For 8 silicon vacancies we calculated the outward shift of the neighbours, maximum shift of a host atom and defect formation energy with PBEsol, running VASP, and the results are summarised below.

<table>
<tr><th>crystal</th><th>crystal structure</th><th>defect</th><th>mean outward shift of neighbours (Å)</th><th>max. shift of a host atom (Å)</th><th>defect formation energy (eV)</th></tr>
<tr><td>LaRu2Si2</td><td>I4/mmm</td><td>Si vacancy, cell of 24 atoms</td><td>-0.1</td><td>0.1</td><td>4.8</td></tr>
<tr><td>ZrHfTi2Si8</td><td>Pm</td><td>Si vacancy (site 8 of 8), cell of 23 atoms</td><td>0.0</td><td>0.1</td><td>1.8</td></tr>
<tr><td>Pt4Si3Ge</td><td>Pmc2_1</td><td>Si vacancy (site 2 of 3), cell of 31 atoms</td><td>0.0</td><td>0.1</td><td>1.4</td></tr>
<tr><td>SiGeO4</td><td>Cmmm</td><td>Si vacancy, cell of 47 atoms</td><td>0.1</td><td>0.2</td><td>14.5</td></tr>
<tr><td>Ti2SiGe</td><td>P-6m2</td><td>Si vacancy, cell of 35 atoms</td><td>-0.2</td><td>0.2</td><td>2.7</td></tr>
<tr><td>Si5Ge</td><td>I-4m2</td><td>Si vacancy (site 3 of 3), cell of 29 atoms</td><td>-0.3</td><td>0.4</td><td>3.2</td></tr>
<tr><td>Si</td><td>R-3</td><td>Si vacancy (site 1 of 2), cell of 31 atoms</td><td>-0.4</td><td>1.1</td><td>2.5</td></tr>
<tr><td>Na2Si2Se5</td><td>Cmcm</td><td>Si vacancy (site 2 of 2), cell of 35 atoms</td><td>-0.4</td><td>1.5</td><td>3.6</td></tr>
</table>

On the whole, the outward shift of the neighbours is smaller where the maximum shift of a host atom is larger. Compare the Si vacancy in SiGeO4 and the Si vacancy in LaRu2Si2: 0.2 Å against 0.1 Å for the maximum shift of a host atom, but 0.1 Å against -0.1 Å for the outward shift of the neighbours, so the outward shift of the neighbours of the Si vacancy in SiGeO4 is larger despite its larger maximum shift of a host atom.